# Crystals that contain scandium: density of states near the Fermi level, density and band gap

The following table gives density of states near the Fermi level, density and band gap for 6 crystals that contain scandium, as calculated by VASP 6.6.1 at the r2SCAN level. The mean atomic mass is not a calculated result. It follows from the chemical formula.

```
crystal,structure,DOS within 0.2 eV of the Fermi level (states/eV per atom),mean atomic mass (u),density (g/cm³),band gap (eV)
ScNi3,Cu3Au type,0.661,55.26,7.37,0.00
ScRh3B,Pm-3m,0.620,72.90,8.81,0.00
ScSn3,P6_3/mmc,0.590,100.27,6.76,0.00
KScNb2O6,P4/mmm,0.484,36.59,4.83,0.00
ScTaAlAs,Pmmn,0.327,81.95,7.07,0.00
Ca2ScVO6,P4/mmm,0.085,27.20,3.78,0.00
```

The highest density in the table is that of ScRh3B (8.81 g/cm³), the lowest that of Ca2ScVO6 (3.78 g/cm³). A higher density of states near the Fermi level mostly goes with a higher density. ScNi3 departs from the tendency relative to ScRh3B: density of states near the Fermi level 0.661 states/eV per atom against 0.620 states/eV per atom, density 7.37 g/cm³ against 8.81 g/cm³. Its density is thus lower although its density of states near the Fermi level is higher.